The data set covers 17 point defects in crystals that contain sulfur. For each of them the change in volume per atom and distance to the site's neighbours were calculated in GPAW 26.7.0 with PBEsol, and the results are listed in the table.

```
crystal     crystal structure                      defect  change in volume (%)  mean distance to neighbours (Å)
Ga2CuAsS2               I-4m2  In-doped, cell of 30 atoms                  1.44                             2.53
Ba2CaWS6                 I4/m   Y-doped, cell of 30 atoms                 -2.98                             3.06
BaAg2S2                 P-3m1                       25% K                 -1.19                             3.12
BaCu2S2                I4/mmm  Cs-doped, cell of 25 atoms                  1.71                             3.31
Zr3HfSi4S4               I4mm                      25% As                  1.29                             2.66
AgGaS2                  I-42d                    12.5% Pt                 -1.00                             2.37
GeS                       R3m                    12.5% Sb                  2.92                             2.76
InS                      Pnnm                    6.25% Cd                 -2.71                             2.63
In2CS                     R3m                    12.5% Hg                  0.51                             2.25
Cu2ZnSnS4                 I-4                    6.25% Cl                  1.47                             2.58
Cd3SeS2                Cmc2_1                    16.7% Al                 -0.75                             2.36
Cd3Se2S                  P3m1                      25% Br                  4.07                             2.87
Pb3SeS2                 P-3m1  Sb-doped, cell of 24 atoms                  1.02                             3.04
Ge4Te2SeS                  Pm  As-doped, cell of 32 atoms                 -1.25                             2.73
Cu2HgGeS4               I-42m  Au-doped, cell of 32 atoms                 -0.93                             2.47
HfSnSe2S2                  Cm                    12.5% Cl                  0.99                             2.76
Zn4SeS3                    Pm                    8.33% Cl                  2.30                             2.54
```

In this table, the change in volume per atom and the distance to the site's neighbours show no clear relation to each other. The distance to the site's neighbours is largest for Cs-doped BaCu2S2, with 3.31 Å, and smallest for In2CS with 12.5% Hg, with 2.25 Å. The mean distance to the site's neighbours is 3.16 Å among the 3 crystals that contain barium and 2.61 Å among the rest.